Computed defect formation energy and density of states near the Fermi level of point defects in crystals that contain silicon

We compute the defect formation energy and density of states near the Fermi level of 18 point defects in crystals that contain silicon with PBEsol, using VASP 6.6.1, and collect the results in the table.

```
crystal,crystal structure,defect,defect formation energy (eV),DOS within 0.4 eV of the Fermi level (states/eV per atom)
Ta2NbSi6,C222,"Si-on-Ta antisite, cell of 36 atoms",4.209,0.3
TaSi4C5,P3m1,"C-on-Si antisite (site 3 of 4), cell of 40 atoms",3.883,0.2
CeFeSi,P4/nmm,"Ce-on-Fe antisite, cell of 24 atoms",3.368,2.2
CoNiSi4,Pmmn,"Co vacancy, cell of 23 atoms",3.037,0.2
Si7C,Cm,"C-on-Si antisite (site 6 of 7), cell of 32 atoms",2.697,0.2
Ti3MoSi4,Pmmm,"Ti vacancy (site 3 of 3), −1.5% biaxial strain in the (010) plane, cell of 31 atoms",1.999,0.6
Ni2Pt2Si3Ge,Pm,"Si vacancy (next to 2 Ni, 4 Pt and 2 Si), cell of 31 atoms",1.984,0.3
WSi2,I4/mmm,"O interstitial, cell of 28 atoms",1.904,0.2
CrSi,P2_13,"Cr vacancy, cell of 31 atoms",1.741,0.9
YNbBe2Si2,P-3m1,"Be-on-Si antisite, +2% biaxial strain in the (0001) plane, cell of 24 atoms",1.322,0.3
Si5C,P2/m,"Si interstitial, cell of 25 atoms",1.286,0.2
Ti3TaSi4,Pmmm,"Ta vacancy, cell of 31 atoms",1.278,0.6
Sr2Ni2SiGe,Pmm2,"Ni vacancy (next to 1 Ge and 2 Si), cell of 23 atoms",1.082,0.8
Si3GeC2,Pmm2,"Si vacancy (site 2 of 4), cell of 23 atoms",0.723,0.2
HgPt10Si2Pb,Pmmm,"Pb-on-Pt antisite (site 3 of 4), cell of 28 atoms",0.666,0.3
Al8Si3C3,Cm,"Si interstitial, cell of 29 atoms",0.538,0.2
Si2GeC,Cm,"Si-on-C antisite (site 3 of 3), cell of 24 atoms",0.371,0.1
Ba4Mg2In2Si3Ge,Fmm2,"Ge-on-Mg antisite (next to 1 Ge and 2 Si), cell of 24 atoms",-0.394,0.4
```

The defect formation energy reaches its maximum for the Si-on-Ta antisite in Ta2NbSi6 (4.209 eV) and its minimum for the Ge-on-Mg antisite in Ba4Mg2In2Si3Ge (−0.394 eV). In this table, the defect formation energy and the density of states near the Fermi level show no clear relation. For the 3 crystals that contain tantalum, the mean defect formation energy is 3.123 eV, while the remaining crystals average 1.488 eV. The defects are neutral, and their energies refer to atoms exchanged with the pure elements.